Mean nearest-neighbour distance, c-axis Drude plasma energy and basal-plane product of resistivity and mean free path for crystals that contain zirconium

Below are mean nearest-neighbour distance, c-axis Drude plasma energy and basal-plane product of resistivity and mean free path of 15 crystals that contain zirconium, all computed with PBEsol in VASP 6.6.1.

```
crystal           mean nearest-neighbour distance (Å)  c-axis Drude plasma energy (eV)  basal-plane product of resistivity and mean free path (×10⁻¹⁶ Ω m²)
Zr2S (P6_3/mmc)                                 2.615                            3.082                                                                28.72
ZrTaVN3 (P-6)                                   2.096                            3.640                                                                25.07
Zr2CN (P-3m1)                                   2.305                            5.583                                                                21.72
ZrBe5 (P6/mmm)                                  2.240                            3.529                                                                20.17
Zr2CuSb3 (P-4m2)                                2.861                            1.988                                                                15.89
Zr2PdSb3 (P-4m2)                                2.890                            1.609                                                                14.63
ZrTiGe (P4/nmm)                                 2.625                            3.268                                                                14.25
ZrWN (P3m1)                                     2.156                            5.336                                                                13.72
ZrGeSb (P4/nmm)                                 2.826                            2.318                                                                13.57
Zr2TaC3 (P-3m1)                                 2.276                            5.185                                                                13.46
Zr2Ir (I4/mcm)                                  2.786                            3.710                                                                11.84
ZrMoSi2 (R-3m)                                  2.532                            2.485                                                                11.14
ZrNbCN (R3m)                                    2.233                            5.230                                                                 8.16
ZrS (P4/nmm)                                    2.593                            3.374                                                                 6.62
Zr2NbN3 (P-3m1)                                 2.237                            7.691                                                                 6.59
```

The c-axis Drude plasma energy is highest for Zr2NbN3, at 7.691 eV, and lowest for Zr2PdSb3, at 1.609 eV. The c-axis Drude plasma energy is mostly lower where the mean nearest-neighbour distance is larger. Zr2CN and ZrTaVN3 break the pattern. The mean nearest-neighbour distance of Zr2CN is larger (2.305 Å against 2.096 Å), but its c-axis Drude plasma energy is higher (5.583 eV against 3.640 eV). Zr2Ir and ZrMoSi2 are another exception. Zr2Ir has the larger mean nearest-neighbour distance (2.786 Å against 2.532 Å), yet its c-axis Drude plasma energy is higher than that of ZrMoSi2 (3.710 eV against 2.485 eV). The 5 crystals that contain nitrogen have a mean c-axis Drude plasma energy of 5.496 eV. The others average 3.055 eV. With almost equal mean nearest-neighbour distances, 2.233 Å and 2.237 Å, ZrNbCN and Zr2NbN3 still differ clearly in c-axis Drude plasma energy: 5.230 eV against 7.691 eV.